Below are the mean nearest-neighbour distance and work function of 10 films with (311) faces. They come from r2SCAN calculations in VASP.

| crystal | crystal structure | film | mean nearest-neighbour distance (Å) | work function (eV) |
|---|---|---|---|---|
| SrB6(311) | Pm-3m | 6.3 Å | 1.8338 | 3.65 |
| Cu3Pt(311) | Cu3Au type | 4.4 Å | 2.4762 | 4.96 |
| Al2Pd(311) | antifluorite | 7.1 Å | 2.4848 | 4.50 |
| Pt(311) | fcc | 4.7 Å | 2.5193 | 5.86 |
| Mg2Si(311) | antifluorite | 5.7 Å | 2.5221 | 4.36 |
| Ta(311) | bcc | 4.5 Å | 2.6054 | 3.85 |
| AlAg3(311) | – | 10 Å, Al at the surface | 2.6831 | 4.37 |
| Ag3Pt(311) | – | 10 Å, Pt at the surface | 2.7414 | 5.43 |
| Ag(311) | – | 10 Å, Ag at the surface | 2.8249 | 4.13 |
| Mg(311) | fcc | 5.4 Å | 3.0362 | 3.76 |

Work function and mean nearest-neighbour distance vary without a clear pattern across the table. The mean nearest-neighbour distance ranges from 1.8338 Å for SrB6(311) to 3.0362 Å for Mg(311).